### Distance to the site's neighbours and gap between filled and empty levels of palladium-doped crystals

For 8 palladium-doped crystals, I ran rVV10 calculations in the unnamed code and collected the distance to the site's neighbours and gap between filled and empty levels in the table below.

```json
[
  {"crystal": "SnS2", "crystal structure": "CdI2 type", "defect": "Pd-doped, cell of 27 atoms", "mean distance to neighbours (Å)": 2.458, "gap between filled and empty levels (eV)": 0.86},
  {"crystal": "NiO2", "crystal structure": "CdI2 type", "defect": "Pd-doped, cell of 54 atoms", "mean distance to neighbours (Å)": 2.007, "gap between filled and empty levels (eV)": 0.69},
  {"crystal": "HfS2", "crystal structure": "CdI2 type", "defect": "Pd-doped, cell of 27 atoms", "mean distance to neighbours (Å)": 2.485, "gap between filled and empty levels (eV)": 0.61},
  {"crystal": "Sb2S3", "crystal structure": "Pnma", "defect": "Pd-doped, cell of 40 atoms", "mean distance to neighbours (Å)": 2.473, "gap between filled and empty levels (eV)": 0.39},
  {"crystal": "MoS2", "crystal structure": "P6_3/mmc", "defect": "Pd-doped, cell of 54 atoms", "mean distance to neighbours (Å)": 2.496, "gap between filled and empty levels (eV)": 0.05},
  {"crystal": "Sb2Te3", "crystal structure": "R-3m", "defect": "Pd-doped, cell of 35 atoms", "mean distance to neighbours (Å)": 2.863, "gap between filled and empty levels (eV)": 0.00},
  {"crystal": "MoSe2", "crystal structure": "P6_3/mmc", "defect": "Pd-doped, cell of 24 atoms", "mean distance to neighbours (Å)": 2.658, "gap between filled and empty levels (eV)": 0.00},
  {"crystal": "GeSb2Te4", "crystal structure": "R3m", "defect": "Pd-doped, cell of 28 atoms", "mean distance to neighbours (Å)": 2.890, "gap between filled and empty levels (eV)": 0.00}
]
```

Pd-doped GeSb2Te4 has the largest distance to the site's neighbours in the table at 2.890 Å, and Pd-doped NiO2 the smallest distance to the site's neighbours at 2.007 Å. There is a tendency for the distance to the site's neighbours to be smaller where the gap between filled and empty levels is larger.

An exception to this is Pd-doped SnS2 compared with Pd-doped NiO2. Its gap between filled and empty levels is larger (0.86 eV against 0.69 eV), and still its distance to the site's neighbours (2.458 Å) is larger than that of Pd-doped NiO2 (2.007 Å). Split the table into the 3 crystals that contain antimony and the others: the mean distance to the site's neighbours is 2.742 Å for the first group and 2.421 Å for the second.